Poisson's ratio, bulk modulus and volume per atom of crystals that contain selenium

Below you'll find 10 crystals that contain selenium with their Poisson's ratio, bulk modulus and volume per atom. These are calculated values. The method was r2SCAN+rVV10, run in the unnamed code.

\begin{tabular}{lrrr}
\hline
crystal & Poisson's ratio & bulk modulus (GPa) & volume per atom (Å³) \\
\hline
HgSe (P3\_221) & 0.27 & 25.52 & 26.13 \\
GeSe (Pnma) & 0.22 & 28.27 & 23.77 \\
Al4TeSe2S (P3m1) & 0.25 & 30.15 & 25.66 \\
Sn2SeS (Pmc2\_1) & 0.23 & 31.71 & 25.95 \\
VSnSe4 (C2/m) & 0.30 & 35.33 & 23.38 \\
Hf2SeS3 (P3m1) & 0.21 & 37.66 & 23.06 \\
TaSe2 (P6\_3/mmc) & 0.27 & 47.80 & 22.39 \\
WMoSe2S2 (P-6m2) & 0.21 & 54.84 & 19.33 \\
InCuSe2 (I-42d) & 0.34 & 64.78 & 24.20 \\
TaSe2 (Pa-3) & 0.34 & 117.99 & 21.30 \\
\hline
\end{tabular}

Crystals with a larger volume per atom mostly have a lower bulk modulus. It is a tendency, not a strict rule. Against this, InCuSe2 has a larger volume per atom than Hf2SeS3 (24.20 Å³ against 23.06 Å³). Its bulk modulus, 64.78 GPa, is higher than that of Hf2SeS3, 37.66 GPa. Another exception is Sn2SeS compared with GeSe. Sn2SeS has the larger volume per atom, at 25.95 Å³ against 23.77 Å³. Its bulk modulus is nonetheless higher, at 31.71 GPa against 28.27 GPa for GeSe.